I ran LDA calculations in VASP for 7 crystals of space group P31m that contain arsenic and collected their mean nearest-neighbour distance and lattice parameter c in the table below.

| crystal | mean nearest-neighbour distance (Å) | c (Å) |
|---|---|---|
| Al6AsP2N3 | 2.02 | 5.786 |
| B6As2PN3 | 1.70 | 4.932 |
| Ga6AsP2N3 | 2.06 | 5.854 |
| AlGa3In2As6 | 2.46 | 6.700 |
| B6AsP2N3 | 1.69 | 4.879 |
| Al3In3SbAs2P3 | 2.48 | 6.776 |
| Al3In3Sb2AsP3 | 2.51 | 6.882 |

If I list the crystals in order of lattice parameter c, the list is also in order of mean nearest-neighbour distance, from start to end. The 3 crystals that contain indium have a mean lattice parameter c of 6.786 Å. For the others the mean is 5.363 Å. Along the series B6AsP2N3 4.879 Å, Al6AsP2N3 5.786 Å, Ga6AsP2N3 5.854 Å, only one element changes, moving down its group, and the lattice parameter c rises at every step. Al3In3Sb2AsP3 has the largest lattice parameter c in the table, at 6.882 Å, and B6AsP2N3 the smallest lattice parameter c, at 4.879 Å.